### Density and volume per atom for crystals of two elements

For 7 crystals of two elements, SIESTA 5.4.2 calculations at the AM05 level give the density and volume per atom shown below. Mean atomic masses are fixed by the formulas and need no calculation.

| crystal | mean atomic mass (u) | density (g/cm³) | volume per atom (Å³) |
|---|---|---|---|
| LiCl (rock salt) | 21 | 2.09 | 16.9 |
| SrCl2 (fluorite) | 53 | 3.10 | 28.3 |
| TiO2 (I4_1/amd) | 27 | 3.86 | 11.5 |
| CdS (zinc blende) | 72 | 5.38 | 22.3 |
| SnSe (Pnma) | 99 | 6.07 | 27.0 |
| SnAs (rock salt) | 97 | 6.65 | 24.2 |
| TiRh (CsCl type) | 75 | 8.66 | 14.4 |

Crystals with a higher density mostly have a higher mean atomic mass as well. TiRh and SnSe break the pattern. The density of TiRh is higher (8.66 g/cm³ against 6.07 g/cm³), but its mean atomic mass is lower (75 u against 99 u). Although its atoms are heavier, SnSe is less dense than TiRh. They take up more room, 27.0 Å³ per atom compared with 14.4 Å³, and since density is mean atomic mass over volume per atom, this decides it.